## Calculated values of net spin moment per atom and volume per atom across crystals of space group R-3m

We compute the net spin moment per atom and volume per atom of 12 crystals of space group R-3m with PBE+U, using VASP, and collect the results in the table below. The mean atomic mass does not come from the calculations but follows directly from the formula.

| crystal | net moment per atom (μB) | mean atomic mass (u) | volume per atom (Å³) |
|---|---|---|---|
| Eu2Co12Ni5 | 0.40 | 68.7 | 12.99 |
| Cs2MnTlF6 | 0.40 | 63.9 | 23.99 |
| Eu2Al6AgSi4 | 0.00 | 52.8 | 21.36 |
| Cs2Cr3CuF12 | 0.50 | 39.6 | 16.62 |
| Cs2FeS2O8 | 0.00 | 39.5 | 17.03 |
| Sr5LiV4O15 | 0.04 | 35.6 | 11.93 |
| VFe2Ni3O8 | 0.21 | 33.3 | 10.64 |
| Li4Fe3BiO8 | 0.31 | 33.3 | 10.53 |
| Mg3MnCo3O8 | 0.40 | 28.8 | 10.22 |
| Na4Fe3NiO8 | 1.00 | 27.9 | 10.86 |
| Na2MgMn3O8 | 0.64 | 25.9 | 11.40 |
| Li4Mn3O8 | 0.60 | 21.4 | 9.63 |

- Cs2MnTlF6 has the largest volume per atom in the table (23.99 Å³), and Li4Mn3O8 has the smallest volume per atom (9.63 Å³).
- The volume per atom and the mean atomic mass follow a common trend: where the volume per atom is larger, the mean atomic mass is usually higher too.
- The trend does not hold for Na2MgMn3O8 and Li4Fe3BiO8. Although the volume per atom of Na2MgMn3O8 is larger (11.40 Å³ against 10.53 Å³), its mean atomic mass is lower (25.9 u against 33.3 u).
- Eu2Al6AgSi4 and Eu2Co12Ni5 form another exception. Eu2Al6AgSi4 has the larger volume per atom (21.36 Å³ versus 12.99 Å³), yet its mean atomic mass is lower (52.8 u versus 68.7 u).